## Computed band gap and electron affinity for sheets that contain yttrium

The table below gives calculated values of the band gap and electron affinity for 7 sheets that contain yttrium. All calculations used PBE+D3(BJ) as implemented in VASP 6.6.1.

| crystal | form | band gap (eV) | electron affinity (eV) |
|---|---|---|---|
| LuYCl6 | 3 layers | 4.8 | 3.36 |
| YCl3 | 2 layers | 4.8 | 3.45 |
| YBr3 | single layer | 4.0 | 3.46 |
| YBiI6 | 2 layers | 3.0 | 3.47 |
| GdYBr6 | 2 layers | 2.3 | 5.11 |
| Y2Se3 | 2 layers | 1.8 | 4.71 |
| Y2Te2Se | parallel, Te over Y | 0.7 | 4.99 |

A larger electron affinity mostly goes together with a smaller band gap. Exceptions do occur. GdYBr6 has a larger electron affinity than Y2Se3 (5.11 eV against 4.71 eV), yet its band gap is larger (2.3 eV against 1.8 eV).